How crystals of space group I-4m2 that contain phosphorus differ in c-axis lattice thermal conductivity at 300 K, estimated Vickers hardness, elastic constant C44 and Poisson's ratio

For 14 crystals of space group I-4m2 that contain phosphorus, the c-axis lattice thermal conductivity at 300 K, estimated Vickers hardness, elastic constant C44 and Poisson's ratio shown below come from calculations with PET-OMAD-S, run in UPET.

| crystal | c-axis lattice thermal conductivity at 300 K (W/(m K)) | estimated Vickers hardness (GPa) | C44 (GPa) | Poisson's ratio |
|---|---|---|---|---|
| AlIn2SbP2 | 5.7 | 3.3 | 23 | 0.340 |
| In2BP3 | 9.5 | 5.6 | 41 | 0.309 |
| Al2InSbP2 | 16.4 | 4.7 | 42 | 0.292 |
| AlIn2P3 | 22.7 | 5.1 | 44 | 0.295 |
| Al2InAsP2 | 16.2 | 5.2 | 45 | 0.293 |
| AlGa2SbP2 | 11.8 | 5.4 | 46 | 0.276 |
| Al2InP3 | 18.1 | 5.5 | 47 | 0.296 |
| Ga2InP3 | 31.4 | 5.5 | 48 | 0.284 |
| Al3As2P | 33.5 | 5.6 | 49 | 0.279 |
| Al2GaAs2P | 19.2 | 5.7 | 50 | 0.273 |
| AlGa2AsP2 | 18.9 | 6.4 | 56 | 0.263 |
| AlGa2P3 | 36.3 | 6.6 | 57 | 0.268 |
| AlGa4P5 | 30.4 | 6.7 | 58 | 0.265 |
| B3PN2 | 140.8 | 35.3 | 283 | 0.154 |

AlIn2SbP2 tops the list for Poisson's ratio with 0.340, while B3PN2 comes last with 0.154. Where the elastic constant C44 is higher, the Poisson's ratio is mostly lower.

Not every pair fits. With an elastic constant C44 of 47 GPa, Al2InP3 is ahead of Al2InSbP2 at 42 GPa, but its Poisson's ratio of 0.296 is higher than the 0.292 of Al2InSbP2. On average, the Poisson's ratio comes to 0.301 for the 7 crystals that contain indium, and to 0.254 for the rest.